This table gives mean nearest-neighbour distance and surface energy for 17 films with (110) faces. None of these values are measured. They come from MEAM calculations carried out in LAMMPS.

```
crystal       crystal structure    film  mean nearest-neighbour distance (Å)  surface energy (J/m²)
Al4Ni3(110)                C2/m   3.6 Å                                 2.43                   1.33
Li(110)                     fcc  10.7 Å                                 3.04                   0.43
AlNi(110)             CsCl type  12.3 Å                                 2.49                   1.65
Mo(110)                     bcc   4.5 Å                                 2.73                   2.84
CoPd(110)                  Pmmm   6.4 Å                                 2.54                   1.73
Ni2Cu3(110)              I4/mmm   5.3 Å                                 2.48                   1.53
MnCo3(110)               P4/mmm   3.9 Å                                 2.37                   1.72
TiN(110)              rock salt  13.4 Å                                 2.09                   2.46
CoPt(110)                P4/mmm   5.7 Å                                 2.61                   2.41
Al2CoNi(110)             P4/mmm   8.0 Å                                 2.42                   1.50
Ni(110)                     fcc   8.7 Å                                 2.45                   2.18
MnNi(110)                P4/mmm  12.5 Å                                 2.48                   0.68
NiCu(110)                P4/mmm   5.2 Å                                 2.48                   1.58
Rh(110)                     fcc   5.3 Å                                 2.68                   2.92
Pd(110)                     fcc  11.0 Å                                 2.68                   1.73
AlN(110)            zinc blende  10.8 Å                                 1.88                   1.80
MnCo(110)             CsCl type   4.0 Å                                 2.40                   1.65
```

In this table there is no clear relation between the mean nearest-neighbour distance and the surface energy.